I calculated the densities of states near the Fermi level of 7 crystals of space group P-4m2 with PBE, using FLEUR, and collected the results in the table below. The geometries were relaxed with LDA in a separate step before I ran these calculations. The mean atomic mass follows from the chemical formula alone, so it is not a computed result.

```
crystal   DOS within 0.2 eV of the Fermi level (states/eV per atom)  mean atomic mass (u)
Cu3PtAs2                                                       0.37                 89.26
RbInCuN2                                                       0.92                 58.37
RbScCuN2                                                       0.70                 44.40
ZrNbO4                                                         0.64                 41.35
ZnCuO2                                                         0.60                 40.23
Cu3AuAs2                                                       0.34                 89.58
FeNi3Pt4                                                       1.11                126.53
```

In this table FeNi3Pt4 reaches the highest density of states near the Fermi level, 1.11 states/eV per atom, while Cu3AuAs2 has the lowest density of states near the Fermi level, 0.34 states/eV per atom. Across this table, the mean atomic mass shows no clear dependence on the density of states near the Fermi level.